We calculated the change in volume per atom and distance to the site's neighbours of 7 point defects in crystals that contain iridium with PBEsol as implemented in the unnamed code, and the table that follows reports the values obtained.

```
crystal,crystal structure,defect,change in volume (%),mean distance to neighbours (Å)
FeIr4,I4/m,"Al-doped, cell of 30 atoms",0.57,2.6913
PtIrSi2,P2_1/m,"In-doped, cell of 32 atoms",1.76,2.6512
Nb3Ir,Pm-3n,"Pt-doped, cell of 32 atoms",0.16,2.8762
Co2NiIrSi4,Pm,"Cu-doped, cell of 32 atoms",1.16,2.4065
Sc4Zn2CuIr,R-3m,"Zr-doped, cell of 32 atoms",0.28,2.8097
AlIr,CsCl type,12.5% Ge,0.99,2.5933
IrSnSe,P2_1/c,"Sb-doped, cell of 36 atoms",0.12,2.6543
```

The change in volume per atom spans a range from 0.12 % for Sb-doped IrSnSe up to 1.76 % for In-doped PtIrSi2. A general tendency emerges from the data, in that a smaller change in volume per atom is usually found in crystals with a larger distance to the site's neighbours. One pair that departs from this trend is Zr-doped Sc4Zn2CuIr and Sb-doped IrSnSe. Although the distance to the site's neighbours of Zr-doped Sc4Zn2CuIr is larger (2.8097 Å compared with 2.6543 Å), its change in volume per atom of 0.28 % is larger than the 0.12 % found for Sb-doped IrSnSe. With distance to the site's neighbours values of 2.6512 Å and 2.6543 Å, In-doped PtIrSi2 and Sb-doped IrSnSe are nearly equal in this respect, while their change in volume per atom values, 1.76 % and 0.12 %, are clearly apart.